The following maximum gap near the Fermi level and substitution energy of 15 point defects in crystals that contain cadmium were calculated with the unnamed plane-wave code at the r2SCAN+rVV10 level.

| crystal | crystal structure | defect | max. gap near the Fermi level (eV) | substitution energy (eV) |
|---|---|---|---|---|
| Zn3CdO4 | Cm | Y-doped, cell of 32 atoms | 0.8 | -4.221 |
| CdS | zinc blende | Ca-doped, cell of 32 atoms | 1.7 | -2.561 |
| InCd2AgS4 | I-42m | Ti-doped, cell of 40 atoms | 1.2 | -1.208 |
| BaCd2P2 | P-3m1 | S-doped, cell of 30 atoms | 1.0 | -0.459 |
| Mg3Zn2CdO6 | P31m | Ga-doped, cell of 36 atoms | 1.7 | -0.259 |
| Cd4Te3S | Pmm2 | Cl-doped, cell of 32 atoms | 0.9 | 0.213 |
| CdAg2SiS4 | Pmn2_1 | Ge-doped, cell of 32 atoms | 1.4 | 1.072 |
| Zn2Cd2SeS3 | R3m | In-doped, cell of 32 atoms | 1.3 | 1.189 |
| CdGeP2 | I-42d | Co-doped, cell of 32 atoms | 0.3 | 1.200 |
| ZnCd2Te3 | Imm2 | Ag-doped, cell of 30 atoms | 1.2 | 1.468 |
| Zn2CdTe3 | P3m1 | Au-doped, cell of 24 atoms | 1.1 | 1.576 |
| CdSiP2 | I-42d | Ni-doped, cell of 32 atoms | 0.9 | 2.039 |
| CdTe | wurtzite | Sn-doped, cell of 36 atoms | 0.7 | 2.940 |
| CdSiN2 | Pna2_1 | C-doped, cell of 32 atoms | 1.0 | 3.568 |
| Ga4CdO7 | C2/c | Hg-doped, cell of 24 atoms | 1.6 | 6.313 |

The substitution energy of Hg-doped Ga4CdO7, 6.313 eV, is the highest substitution energy listed, while that of Y-doped Zn3CdO4, -4.221 eV, is the lowest substitution energy. Knowing the substitution energy of a crystal here says little about its maximum gap near the Fermi level. In-doped Zn2Cd2SeS3 and Co-doped CdGeP2 have nearly the same substitution energy (1.189 eV and 1.200 eV) but clearly different maximum gaps near the Fermi level (1.3 eV and 0.3 eV).

All defects are in the neutral state. Their energies refer to exchange of atoms with the pure elements.